## Densities for a set of crystals that contain sulfur

Below are densities of 15 crystals that contain sulfur, calculated with PBE using the unnamed plane-wave code. The mean atomic mass is not a calculated result. It follows from the formula.

```
crystal,mean atomic mass (u),density (g/cm³)
Na4Ca2CS2 (P4/mmm),28,1.97
Mg2Al3InS8 (R-3m),36,2.95
AlGa2InS6 (Cm),47,3.52
Zn5CdS6 (P3m1),53,4.14
AgGaS2 (I-42d),60,4.53
CuInS2 (Pmn2_1),61,4.58
Sn4Te3S5 (R3m),85,4.95
Zn4Cd2Te2SeS3 (Cm),76,4.95
La4MnS6O (P6_3mc),68,5.05
Ti2SeS (P-6m2),52,5.36
HfS2 (P2_1/c),81,6.55
CdHg3SeS3 (Amm2),111,6.69
ZrHfSi2SeS (P4mm),73,6.72
Lu4Se3S (Pm-3m),121,9.27
Ta3Se3S (Cm),116,10.04
```

The highest density in the table belongs to Ta3Se3S, at 10.04 g/cm³, and the lowest to Na4Ca2CS2, at 1.97 g/cm³. Crystals with a higher mean atomic mass mostly have a higher density as well.

CuInS2 and Ti2SeS go against this: CuInS2 has the higher mean atomic mass of the two (61 u against 52 u), yet its density is lower, 4.58 g/cm³ against 5.36 g/cm³. Although the atoms of CuInS2 are heavier than those of Ti2SeS, each takes up 22.00 Å³ against 16.02 Å³. Since density is mean atomic mass divided by volume per atom, this larger volume makes CuInS2 the less dense crystal. The mean density is 7.17 g/cm³ among the 6 crystals that contain selenium and 4.25 g/cm³ among the others.